# Table of work function and density of states near the Fermi level: films with (10-10) faces

I used SIESTA 5.4.2 with PW91 to calculate the work function and density of states near the Fermi level of the 12 films with (10-10) faces in this table. The geometries come from an earlier relaxation with PBEsol.

```json
[
  {"crystal": "ScCuSi(10-10)", "crystal structure": "P-62m", "film": "21.9 Å", "work function (eV)": 2.8, "DOS within 0.2 eV of the Fermi level (states/eV per atom)": 0.24},
  {"crystal": "HfN(10-10)", "crystal structure": "NiAs type", "film": "10.8 Å", "work function (eV)": 3.1, "DOS within 0.2 eV of the Fermi level (states/eV per atom)": 0.36},
  {"crystal": "TaCrC2(10-10)", "crystal structure": "R-3m", "film": "4.4 Å", "work function (eV)": 3.9, "DOS within 0.2 eV of the Fermi level (states/eV per atom)": 0.44},
  {"crystal": "PdSe(10-10)", "crystal structure": "NiAs type", "film": "13.3 Å", "work function (eV)": 5.2, "DOS within 0.2 eV of the Fermi level (states/eV per atom)": 0.52},
  {"crystal": "ZrTi2N3(10-10)", "crystal structure": "P-3m1", "film": "5.3 Å", "work function (eV)": 3.6, "DOS within 0.2 eV of the Fermi level (states/eV per atom)": 0.52},
  {"crystal": "TiCrSb2(10-10)", "crystal structure": "P-3m1", "film": "7.0 Å", "work function (eV)": 4.6, "DOS within 0.2 eV of the Fermi level (states/eV per atom)": 0.63},
  {"crystal": "Ti2CN(10-10)", "crystal structure": "R-3m", "film": "5.2 Å", "work function (eV)": 3.6, "DOS within 0.2 eV of the Fermi level (states/eV per atom)": 0.63},
  {"crystal": "TiGaNi(10-10)", "crystal structure": "P-62m", "film": "17.4 Å", "work function (eV)": 3.9, "DOS within 0.2 eV of the Fermi level (states/eV per atom)": 0.76},
  {"crystal": "VP(10-10)", "crystal structure": "NiAs type", "film": "8.0 Å", "work function (eV)": 4.6, "DOS within 0.2 eV of the Fermi level (states/eV per atom)": 0.92},
  {"crystal": "NiCu(10-10)", "crystal structure": "R-3m", "film": "4.3 Å", "work function (eV)": 4.7, "DOS within 0.2 eV of the Fermi level (states/eV per atom)": 1.10},
  {"crystal": "Ru(10-10)", "crystal structure": "hcp", "film": "9.3 Å", "work function (eV)": 4.6, "DOS within 0.2 eV of the Fermi level (states/eV per atom)": 1.33},
  {"crystal": "NiPd(10-10)", "crystal structure": "R-3m", "film": "4.6 Å", "work function (eV)": 4.8, "DOS within 0.2 eV of the Fermi level (states/eV per atom)": 1.60}
]
```

PdSe(10-10) has the largest work function in the table, 5.2 eV, and ScCuSi(10-10) has the smallest work function, 2.8 eV. Sorting by work function roughly sorts by density of states near the Fermi level too, since larger work functions tend to come with higher densities of states near the Fermi level.

PdSe(10-10) and VP(10-10) go against this. PdSe(10-10) has the larger work function of the two, 5.2 eV compared with 4.6 eV, but its density of states near the Fermi level, 0.52 states/eV per atom, is lower than the 0.92 states/eV per atom of VP(10-10). Likewise, TaCrC2(10-10) does not follow the trend when set against Ti2CN(10-10): with 3.9 eV its work function is larger than the 3.6 eV of Ti2CN(10-10), and still its density of states near the Fermi level is lower (0.44 states/eV per atom vs. 0.63 states/eV per atom).